The following table gives calculated values for the maximum atomic spin moment and work function of 8 films with (110) faces. The calculations were carried out in SIESTA with AM05. These calculations start from crystal structures that had been relaxed with PBEsol.

| crystal | crystal structure | film | max. spin moment of an atom (μB) | work function (eV) |
|---|---|---|---|---|
| CoGe(110) | CsCl type | 6.1 Å | 0.00 | 4.539 |
| VNiSi(110) | half-Heusler | 3.8 Å | 1.04 | 4.148 |
| Co2Ni(110) | I4/mmm | 8.6 Å | 1.83 | 4.508 |
| Co5Pd(110) | P4/mmm | 5.4 Å | 1.93 | 4.584 |
| FeCo2Ni3(110) | P4mm | 3.5 Å | 3.00 | 4.484 |
| MnCo2Ni2CuPt2(110) | – | 8 Å, Cu at the surface | 3.13 | 4.896 |
| FePt(110) | P4/mmm | 3.8 Å | 3.16 | 4.857 |
| MnInNi2(110) | Heusler | 4.2 Å | 3.82 | 4.239 |

Of the crystals in the table, MnInNi2(110) has the largest maximum atomic spin moment, 3.82 μB, and CoGe(110) has the smallest, 0.00 μB. We find no clear connection between maximum atomic spin moment and work function among these crystals.